Maximum atomic spin moment and lattice parameter b of crystals of space group Cmm2

The table lists maximum atomic spin moment and lattice parameter b for 7 crystals of space group Cmm2, all calculated with PBE in Quantum ESPRESSO 7.5.

```
crystal    max. spin moment of an atom (μB)  b (Å)
HfTiNb2O8                             0.484  6.805
HfTiTa2O8                             0.749  6.813
HfTiV2O8                              0.904  6.653
Co7Cu                                 1.757  8.097
Co7Ru                                 1.771  8.147
FeCo7                                 2.589  8.137
MnCo7                                 2.700  8.211
```

- MnCo7 has the largest maximum atomic spin moment, at 2.700 μB. HfTiNb2O8 has the smallest, at 0.484 μB.
- In crystals whose maximum atomic spin moment is larger, the lattice parameter b is mostly larger.
- HfTiV2O8 goes against this: its maximum atomic spin moment is larger than that of HfTiNb2O8 (0.904 μB against 0.484 μB), yet its lattice parameter b of 6.653 Å is smaller than the 6.805 Å of HfTiNb2O8.
- The maximum atomic spin moment shows no steady trend as one element is swapped for the next down its group (HfTiV2O8 0.904 μB, HfTiNb2O8 0.484 μB, HfTiTa2O8 0.749 μB).

Not all of these crystals need be possible to make. The calculations do not settle that, and some exist only on paper.